The substitution energy and distance to the site's neighbours of 16 point defects in crystals that contain aluminium were calculated with MACE-MPA-0+D3(BJ) by means of MACE. The values are reported in the table below.

\begin{tabular}{lrrrr}
\hline
crystal & crystal structure & defect & substitution energy (eV) & mean distance to neighbours (Å) \\
\hline
AlPO4 & C222\_1 & Zn-doped, cell of 24 atoms & 5.895 & 1.937 \\
AlGaO3 & C2/m & In-doped, cell of 30 atoms & 4.107 & 2.152 \\
Y3AlN4 & R-3m & C-doped, cell of 32 atoms & 3.893 & 2.419 \\
MnAlFe2 & Immm & Pb-doped, +0.75\% biaxial strain in the (100) plane, cell of 32 atoms & 3.055 & 2.568 \\
Al8Se7S & Pm & Sb-doped, cell of 32 atoms & 2.333 & 2.612 \\
AlGaIn2O6 & P-6m2 & Zn-doped, cell of 40 atoms & 2.002 & 2.043 \\
Mg2Al2Se5 & P-3m1 & Sn-doped, cell of 36 atoms & 1.730 & 2.651 \\
AlAs & zinc blende & Ge-doped, cell of 54 atoms & 1.576 & 2.464 \\
Ga3AlAs4 & Pm & Fe-doped, cell of 32 atoms & 1.573 & 2.379 \\
Al2Ru & Fddd & Mn-doped, cell of 48 atoms & 1.277 & 2.602 \\
Al2AsP & P3m1 & Zn-doped, cell of 36 atoms & 1.114 & 2.435 \\
GaAlP2 & P-4m2 & In-doped, cell of 32 atoms & 0.992 & 2.514 \\
YSc3Al2N6 & C2 & Mg-doped, cell of 36 atoms & 0.538 & 2.268 \\
Al4TeSe2S & P3m1 & Cl-doped, cell of 32 atoms & -0.083 & 2.510 \\
AlSe & P-6m2 & S-doped, cell of 32 atoms & -0.395 & 2.331 \\
Sc5AlN6 & P2/m & O-doped, cell of 24 atoms & -3.261 & 2.241 \\
\hline
\end{tabular}

The values of the substitution energy are scattered without apparent order when they are set against the distance to the site's neighbours.

In each case the defect is neutral, and the energy is calculated for atoms exchanged with the pure elements.